This table collects calculated outward shift of the neighbours and density of states near the Fermi level for 16 point defects in crystals that contain nitrogen, obtained with PBEsol in Quantum ESPRESSO 7.5.

| crystal | crystal structure | defect | mean outward shift of neighbours (Å) | DOS within 0.4 eV of the Fermi level (states/eV per atom) |
|---|---|---|---|---|
| Sc3AlN | Pm-3m | Al-on-N antisite, cell of 40 atoms | 0.18 | 0.47 |
| AlB4P2N3 | Cm | Al-on-P antisite (4-fold site), cell of 30 atoms | 0.13 | 0.05 |
| HfTiN2 | P4/mmm | Ti vacancy, +2% biaxial strain in the (001) plane, cell of 31 atoms | 0.12 | 0.39 |
| Zr3CN2 | P-3m1 | Zr vacancy (next to 6 N), cell of 23 atoms | 0.11 | 0.19 |
| Zr2Ti2CN3 | R3m | Ti vacancy (next to 6 N), cell of 31 atoms | 0.10 | 0.27 |
| Ti2AlN | P6_3/mmc | Ti vacancy, cell of 31 atoms | 0.07 | 0.44 |
| TaMoN2 | P-3m1 | Mo vacancy, cell of 35 atoms | 0.06 | 0.33 |
| Zr2TiN3 | P2/m | Zr vacancy (site 3 of 3), cell of 23 atoms | 0.06 | 0.34 |
| ZrNb3C2N2 | P3m1 | C vacancy (next to 3 Nb and 3 Zr), cell of 31 atoms | 0.04 | 0.39 |
| WN | WC type | W vacancy, cell of 35 atoms | 0.04 | 0.42 |
| Ti2N | P4_2/mnm | N vacancy, cell of 23 atoms | 0.03 | 0.62 |
| W3Mo2N5 | P-6m2 | W vacancy (site 2 of 2), cell of 39 atoms | 0.03 | 0.46 |
| Ti4CN3 | P4/mmm | N-on-C antisite, cell of 32 atoms | 0.01 | 0.37 |
| TaNbN2 | P-6m2 | Nb-on-Ta antisite, cell of 36 atoms | 0.01 | 0.09 |
| Zr2Hf2CN3 | P-6m2 | N-on-C antisite, cell of 32 atoms | 0.01 | 0.28 |
| ZrMoN2 | P-6m2 | Mo-on-Zr antisite, cell of 32 atoms | -0.08 | 0.45 |

The largest outward shift of the neighbours in the table belongs to the Al-on-N antisite in Sc3AlN (0.18 Å), the smallest to the Mo-on-Zr antisite in ZrMoN2 (-0.08 Å). No clear tendency links the outward shift of the neighbours of these crystals to their density of states near the Fermi level.